This screening covered 7 crystals that contain sulfur. Their band gap, elastic constant C12 and Debye temperature were computed with r2SCAN in GPAW 26.7.0 and are collected in the table.

| crystal | structure | band gap (eV) | C12 (GPa) | elastic Debye temperature (K) |
|---|---|---|---|---|
| Hg4SeS3 | P-43m | 0.0 | 51 | 149 |
| TlAgS2 | I-42d | 0.0 | 50 | 164 |
| Li2ZnSiS4 | I-4 | 3.8 | 29 | 377 |
| MgS | zinc blende | 4.1 | 53 | 378 |
| BaTiS3 | cubic perovskite | 0.0 | 55 | 380 |
| NbS | I4_1md | 0.0 | 135 | 519 |
| NbS | NiAs type | 0.0 | 131 | 528 |

Of all the crystals in the table, NbS (I4_1md) has the highest elastic constant C12 (135 GPa) and Li2ZnSiS4 has the lowest elastic constant C12 (29 GPa). Sorting the table by Debye temperature shows the elastic constant C12 mostly increasing along with it. The rule does not hold for every pair. Although Li2ZnSiS4 has the higher Debye temperature (377 K, compared with 149 K for Hg4SeS3), its elastic constant C12 of 29 GPa is lower than the 51 GPa of Hg4SeS3.